# Crystals of three elements: degree of spin polarisation near the Fermi level, maximum atomic spin moment and density of states near the Fermi level

The degree of spin polarisation near the Fermi level, maximum atomic spin moment and density of states near the Fermi level of 10 crystals of three elements were calculated with LAK in VASP 6.6.1 and are gathered in the table that follows. Structural relaxation was done separately, with PBE, prior to the calculations reported here. Mean atomic masses are listed for reference. They follow from the formulas rather than from the calculations.

```
crystal           degree of spin polarisation (%)  mean atomic mass (u)  max. spin moment of an atom (μB)  DOS within 0.2 eV of the Fermi level (states/eV per atom)
Co2NiRu (P-6m2)                              45.4                 69.41                               2.1                                                       1.00
FeNi4Ru3 (R-3m)                               4.2                 74.23                               3.2                                                       0.86
Fe5Pd3Pt2 (R-3m)                             69.2                 98.86                               3.4                                                       0.82
HfVO4 (I-4m2)                               100.0                 48.90                               1.1                                                       0.61
Fe3PdN (Pm-3m)                               87.7                 57.59                               3.0                                                       0.56
Fe2Co2N (P4/mmm)                             79.9                 48.71                               2.9                                                       0.49
MnFePt6 (P4/mmm)                              4.3                160.16                               4.1                                                       0.42
MgMnGe (P4/nmm)                               0.1                 50.62                               3.4                                                       0.42
NiAg2O2 (R-3m)                               83.0                 61.29                               1.0                                                       0.40
CrWN2 (Imm2)                                 88.4                 65.96                               2.5                                                       0.37
```

As a rule, though with exceptions, a crystal whose maximum atomic spin moment is larger has a lower degree of spin polarisation near the Fermi level. Not every pair follows it, however. For Fe3PdN the maximum atomic spin moment is 3.0 μB and for Co2NiRu it is 2.1 μB, so Fe3PdN has the larger maximum atomic spin moment, but its degree of spin polarisation near the Fermi level of 87.7 % is higher than the 45.4 % found for Co2NiRu. Averaged over the 5 crystals that contain iron, the maximum atomic spin moment is 3.3 μB, against 2.0 μB for the rest.